SevenNet calculations with SevenNet-l3i5 gave the maximum zone-centre phonon frequency without LO shift, minimum optical phonon frequency, formation energy and volume per atom of the 9 crystals that contain indium in the table.

\begin{tabular}{lrrrrr}
\hline
crystal & structure & max. phonon at Γ, no LO shift (cm⁻¹) & min. optical phonon at Γ (cm⁻¹) & formation energy (eV/atom) & volume per atom (Å³) \\
\hline
YGaIn2N4 & I-4 & 575.51 & 123 & -0.41 & 15.446 \\
ZnAlInO4 & R3m & 644.82 & 91 & -2.04 & 11.631 \\
InCuSn & P3m1 & 162.23 & 52 & 0.11 & 22.405 \\
InTlP2 & R3m & 314.69 & 52 & 0.00 & 27.163 \\
Na2InSn & F-43m & 134.64 & 45 & -0.18 & 27.262 \\
InCuAgSn & Pmn2\_1 & 153.23 & 43 & 0.06 & 21.015 \\
In5Ni6Pd & Imm2 & 251.72 & 41 & -0.16 & 17.049 \\
In2O3 & P-4m2 & 566.49 & -103 & -1.24 & 14.721 \\
Hf2InAgO6 & P4/mmm & 759.28 & -187 & -2.18 & 13.599 \\
\hline
\end{tabular}

- Sorting by formation energy roughly reverses the order by maximum zone-centre phonon frequency without LO shift, with lower maximum zone-centre phonon frequencies without LO shift mostly among crystals of higher formation energy.
- Not every pair fits. Although the formation energy of InCuSn is higher than that of Na2InSn (0.11 eV/atom, -0.18 eV/atom), its maximum zone-centre phonon frequency without LO shift, 162.23 cm⁻¹, is higher than the 134.64 cm⁻¹ of Na2InSn.
- The highest formation energy belongs to InCuSn, at 0.11 eV/atom, and the lowest formation energy to Hf2InAgO6, at -2.18 eV/atom.

The table lists imaginary phonon frequencies as negative numbers. Any such value means the structure is unstable in this form.